## Values of change in volume per atom and distance to the site's neighbours obtained for point defects in crystals that contain silver

The table below lists the change in volume per atom and distance to the site's neighbours of 7 point defects in crystals that contain silver, as calculated with PET-OMAD-S in UPET.

| crystal | crystal structure | defect | change in volume (%) | mean distance to neighbours (Å) |
|---|---|---|---|---|
| AlAgO2 | P6_3/mmc | 25% S | 15.46 | 2.311 |
| AlAgAs2P2 | C2 | Si-doped, cell of 24 atoms | −0.59 | 2.380 |
| AgAu2Sn | P-6m2 | Al-doped, cell of 32 atoms | −1.38 | 2.638 |
| NiCuAgSn | F-43m | Bi-doped, cell of 32 atoms | 1.24 | 2.740 |
| AgPt | WC type | 12.5% Ni | −1.71 | 2.769 |
| Ag | R-3m | 16.7% Au | 0.26 | 2.874 |
| InAgSe2 | R-3m | 12.5% Bi | 3.45 | 2.924 |

No clear relation between the change in volume per atom and the distance to the site's neighbours was apparent in this table. The largest distance to the site's neighbours in the table was that of InAgSe2 with 12.5% Bi (2.924 Å), and the smallest was that of AlAgO2 with 25% S (2.311 Å).